The workflow computed density, volume per atom and band gap for 13 crystals that contain potassium. It used PBEsol as the method and the unnamed code as the program. The results are collected in the following table. The chemical formula alone gives the mean atomic mass. It is listed for reference, not as a calculated result.

| crystal | structure | density (g/cm³) | volume per atom (Å³) | mean atomic mass (u) | band gap (eV) |
|---|---|---|---|---|---|
| KZnF3 | Cmmm | 4.03 | 13.3 | 32.29 | 3.7 |
| KCdCO3F | P-6c2 | 3.77 | 14.5 | 32.93 | 3.1 |
| K4TaNb3O12 | Cmmm | 5.30 | 12.7 | 40.40 | 1.6 |
| K4InP2 | R-3m | 2.17 | 36.3 | 47.59 | 0.0 |
| K3Pd | Cu3Au type | 2.51 | 37.0 | 55.93 | 0.0 |
| KCaHfBiO6 | F-43m | 6.71 | 13.9 | 56.26 | 1.7 |
| KBr | P-3m1 | 2.80 | 35.3 | 59.50 | 4.2 |
| K3Sb | P6_3/mmc | 2.37 | 41.8 | 59.76 | 0.4 |
| KMnBr3 | cubic perovskite | 3.82 | 29.0 | 66.75 | 0.6 |
| KAg | CsCl type | 3.86 | 31.6 | 73.48 | 0.0 |
| K2SnBr6 | Fm-3m | 3.85 | 32.4 | 75.15 | 1.0 |
| KZr4As3 | R-3m | 5.22 | 25.0 | 78.59 | 0.0 |
| KI | zinc blende | 2.28 | 60.5 | 83.00 | 4.0 |

In this table, the band gap and the volume per atom show no clear relation.